# Computed Fermi velocity and density of states near the Fermi level for crystals of space group F-43m that contain tin

We ran PBE calculations in FLEUR for 11 crystals of space group F-43m that contain tin. The table shows the resulting Fermi velocity and density of states near the Fermi level. Geometries were taken from an earlier relaxation with PBEsol. The mean atomic mass is not a calculated result. It follows from the formula.

```
crystal   mean Fermi velocity (×10⁵ m/s)  DOS within 0.2 eV of the Fermi level (states/eV per atom)  mean atomic mass (u)
MnFeCoSn                           1.662                                                      0.789                    72
InNiCuSn                           7.152                                                      0.500                    89
ZnPt2Sn                            6.856                                                      0.494                   144
MgCdAgSn                          10.609                                                      0.473                    91
NiCuAuSn                           7.120                                                      0.464                   109
CaLiSn2                            5.597                                                      0.464                    71
MgZnAgSn                          10.454                                                      0.462                    79
MgInAgSn                           8.918                                                      0.369                    91
CdAu2Sn                           11.529                                                      0.359                   156
MgAgAuSn                           8.817                                                      0.307                   112
Cu2AgSn                           12.032                                                      0.221                    88
```

The highest density of states near the Fermi level is found for MnFeCoSn (0.789 states/eV per atom), the lowest density of states near the Fermi level for Cu2AgSn (0.221 states/eV per atom). In most cases, the crystal with the higher Fermi velocity has the lower density of states near the Fermi level. The trend fails for InNiCuSn and CaLiSn2. InNiCuSn has the higher Fermi velocity of the two, 7.152 ×10⁵ m/s against 5.597 ×10⁵ m/s. Still, its density of states near the Fermi level is higher, at 0.500 states/eV per atom against 0.464 states/eV per atom. MgCdAgSn and MgAgAuSn are also an exception. MgCdAgSn has the higher Fermi velocity (10.609 ×10⁵ m/s against 8.817 ×10⁵ m/s), but its density of states near the Fermi level is higher: 0.473 states/eV per atom against 0.307 states/eV per atom. Crystals that contain silver (5 of them) average 0.366 states/eV per atom in density of states near the Fermi level, the rest 0.512 states/eV per atom.